For 16 crystals that contain scandium, the band gaps were calculated with PBE using FLEUR, and the results are collected below. Before these calculations, all structures had been relaxed with PBEsol. The mean atomic mass needs no calculation, since the formula alone fixes it.

| crystal | structure | mean atomic mass (u) | band gap (eV) |
|---|---|---|---|
| ScN | zinc blende | 29 | 2.428 |
| ScNi2 | cubic Laves | 54 | 0.000 |
| ScPt | CsCl type | 120 | 0.000 |
| ScAl2InN4 | R3m | 34 | 1.603 |
| Sc2O3 | C2/m | 28 | 3.580 |
| ScVNi2 | P4/mmm | 53 | 0.000 |
| Li2ScInO4 | P-3m1 | 30 | 2.455 |
| YSc2In2N5 | R-3m | 48 | 1.344 |
| LaYSc2O6 | P4/mmm | 41 | 2.595 |
| ScTlSe2 | R-3m | 102 | 0.387 |
| ScHF2 | P4/mmm | 21 | 3.054 |
| MgSc6CdC2 | Fm-3m | 43 | 0.000 |
| ScZrN2 | P4/mmm | 41 | 0.000 |
| ScGaB2N4 | Amm2 | 24 | 2.000 |
| ScGaO3 | R-3c | 33 | 3.252 |
| ScTiN2 | P3m1 | 30 | 0.000 |

On average, the band gap comes to 2.970 eV for the 4 crystals that contain oxygen and to 0.901 eV for the remaining ones. Crystals with a higher mean atomic mass mostly have a smaller band gap. It does not hold for ScGaO3 and ScGaB2N4. Here the crystal with the higher mean atomic mass, ScGaO3 (33 u against 24 u), is also the one whose band gap is larger (3.252 eV against 2.000 eV). The same break in the trend shows up for YSc2In2N5 and ScTiN2. Although YSc2In2N5 has the higher mean atomic mass of the two (48 u versus 30 u), its band gap (1.344 eV) is larger than that of ScTiN2 (0.000 eV).